## Point defects in crystals that contain aluminium: distance to the site's neighbours, maximum gap near the Fermi level and change in volume per atom

The table lists the distance to the site's neighbours, maximum gap near the Fermi level and change in volume per atom of 10 point defects in crystals that contain aluminium. All values were calculated with PBEsol in VASP 6.6.1.

| crystal | crystal structure | defect | mean distance to neighbours (Å) | max. gap near the Fermi level (eV) | change in volume (%) |
|---|---|---|---|---|---|
| Al5GaSb6 | Pm | Sn-doped, cell of 24 atoms | 2.85 | 0.2 | 2.23 |
| GaAlAs2 | P3m1 | Pb-doped, cell of 36 atoms | 2.75 | 0.3 | 2.21 |
| Al2BAs3 | P3m1 | Te-doped, cell of 24 atoms | 2.29 | 0.4 | 2.12 |
| Al6InAs2P5 | Imm2 | 10% Ge | 2.46 | 0.9 | 1.12 |
| AlGa3P4 | P-42m | Ge-doped, +2.4% biaxial strain in the (001) plane, cell of 32 atoms | 2.42 | 1.0 | 0.44 |
| Al5InN6 | P3m1 | O-doped, cell of 48 atoms | 1.98 | 1.0 | 0.52 |
| AlCuO2 | P6_3/mmc | Hg-doped, −1% biaxial strain in the (0001) plane, cell of 32 atoms | 2.14 | 1.3 | 1.48 |
| ScAlO3 | R3m | Ti-doped, cell of 35 atoms | 2.06 | 3.2 | -0.79 |
| AlN | wurtzite | Ge-doped, −0.5% biaxial strain in the (0001) plane, cell of 36 atoms | 2.00 | 3.4 | 1.10 |
| Sc2AlInO6 | R3 | Mg-doped, cell of 40 atoms | 2.12 | 3.8 | -0.46 |

Of all entries, Sn-doped Al5GaSb6 had the largest distance to the site's neighbours, at 2.85 Å, and O-doped Al5InN6 the smallest, at 1.98 Å. Where the distance to the site's neighbours was larger, the maximum gap near the Fermi level was mostly smaller.

An example that did not follow was Mg-doped Sc2AlInO6 against O-doped Al5InN6. The distance to the site's neighbours was 2.12 Å for Mg-doped Sc2AlInO6 and 1.98 Å for O-doped Al5InN6, yet the maximum gap near the Fermi level of Mg-doped Sc2AlInO6 (3.8 eV) was larger than that of O-doped Al5InN6 (1.0 eV). A close match in distance to the site's neighbours (2.14 Å for Hg-doped AlCuO2, 2.12 Å for Mg-doped Sc2AlInO6) did not carry over to the maximum gap near the Fermi level, which was 1.3 eV and 3.8 eV respectively. Of the crystals in the table, 3 contain gallium. Their mean distance to the site's neighbours was 2.67 Å, against 2.15 Å for the others.